## Table of product of resistivity and mean free path and density for crystals that contain hafnium

This entry covers 9 crystals that contain hafnium. Their product of resistivity and mean free path and density come from r2SCAN calculations run in the unnamed plane-wave code. The mean atomic mass needs no calculation, since the formula alone fixes it.

| crystal | structure | mean atomic mass (u) | resistivity × mean free path (×10⁻¹⁶ Ω m²) | density (g/cm³) |
|---|---|---|---|---|
| ZrHfN2 | P4/mmm | 74.43 | 6.6 | 10.457 |
| HfTaMoC3 | Imm2 | 81.90 | 9.8 | 12.094 |
| HfNbN2 | Pmm2 | 74.85 | 11.6 | 10.937 |
| HfCd3 | I4/mmm | 128.93 | 12.2 | 10.207 |
| HfSi2 | Fddd | 78.22 | 12.4 | 8.134 |
| HfGe | Cmcm | 125.56 | 20.9 | 11.510 |
| Hf2Au | I4/mmm | 184.65 | 22.3 | 15.107 |
| HfTaVC2 | R3m | 86.88 | 25.3 | 11.555 |
| HfOs | CsCl type | 184.36 | 27.8 | 17.922 |

The mean atomic mass mostly rises along with the product of resistivity and mean free path. It does not hold for HfTaVC2 and HfCd3. Here the crystal with the larger product of resistivity and mean free path, HfTaVC2 (25.3 ×10⁻¹⁶ Ω m² against 12.2 ×10⁻¹⁶ Ω m²), is also the one whose mean atomic mass is lower (86.88 u against 128.93 u). The largest product of resistivity and mean free path belongs to HfOs, and the smallest to ZrHfN2.